The table lists substitution energy, change in volume per atom and distance to the site's neighbours for 6 point defects in crystals that contain scandium. All values were calculated with MACE-MPA-0+D3(BJ) in MACE 0.3.16.

| crystal | crystal structure | defect | substitution energy (eV) | change in volume (%) | mean distance to neighbours (Å) |
|---|---|---|---|---|---|
| Ba3Sc2S6 | I4/mmm | La-doped, cell of 33 atoms | 0.08 | −1.33 | 3.4165 |
| ScGaBi2O6 | R3 | Cd-doped, cell of 40 atoms | 0.97 | −1.21 | 2.4167 |
| Sc5InN6 | P2/m | O-doped, cell of 24 atoms | −2.98 | −0.49 | 2.2761 |
| Y2Sc3In2N7 | Imm2 | Zr-doped, cell of 28 atoms | −4.49 | −0.42 | 2.2705 |
| Sc2InN3 | I4/mmm | O-doped, cell of 30 atoms | −3.21 | −0.38 | 2.3178 |
| ScAlInN3 | P-3m1 | C-doped, cell of 48 atoms | 2.56 | 0.31 | 2.2692 |

Crystals with a larger change in volume per atom mostly have a smaller distance to the site's neighbours. Compare O-doped Sc2InN3 with O-doped Sc5InN6. The change in volume per atom is −0.38 % for O-doped Sc2InN3 and −0.49 % for O-doped Sc5InN6, so it is larger for O-doped Sc2InN3. The distance to the site's neighbours is 2.3178 Å for O-doped Sc2InN3 and 2.2761 Å for O-doped Sc5InN6, which is larger for O-doped Sc2InN3. The largest distance to the site's neighbours in the table is that of La-doped Ba3Sc2S6, 3.4165 Å. The smallest is that of C-doped ScAlInN3, 2.2692 Å.

The defects considered here are neutral. Atoms removed or added are exchanged with the pure elements.